This section records the ionisation energy and band gap calculated for 6 films that contain tellurium. All values came from rev-vdW-DF2 calculations carried out in CP2K 2026.2. Before these calculations, the structures had been relaxed using PBE.

```
crystal          crystal structure    film  ionisation energy (eV)  band gap (eV)
InAuTeSe(11-20)                R3m   4.5 Å                   5.693            1.8
ReMoTe2S2(110)                Imm2  10.2 Å                   4.729            0.2
Rb2NiTe2(010)                 Immm   8.2 Å                   3.553            0.5
Cd3TeS2(11-20)               P-3m1   4.0 Å                   5.774            2.0
Ge3TeSeS(010)                   Cm   6.0 Å                   5.183            0.6
InTe(101)                   I4/mcm   8.3 Å                   4.586            0.5
```

- The ionisation energy and the band gap generally rose together: a higher ionisation energy mostly went with a larger band gap.
- Compared with Rb2NiTe2(010), ReMoTe2S2(110) had a higher ionisation energy, 4.729 eV against 3.553 eV, and yet a smaller band gap, 0.2 eV against 0.5 eV, contrary to the tendency.
- The highest ionisation energy in the table was that of Cd3TeS2(11-20) (5.774 eV), and the lowest was that of Rb2NiTe2(010) (3.553 eV).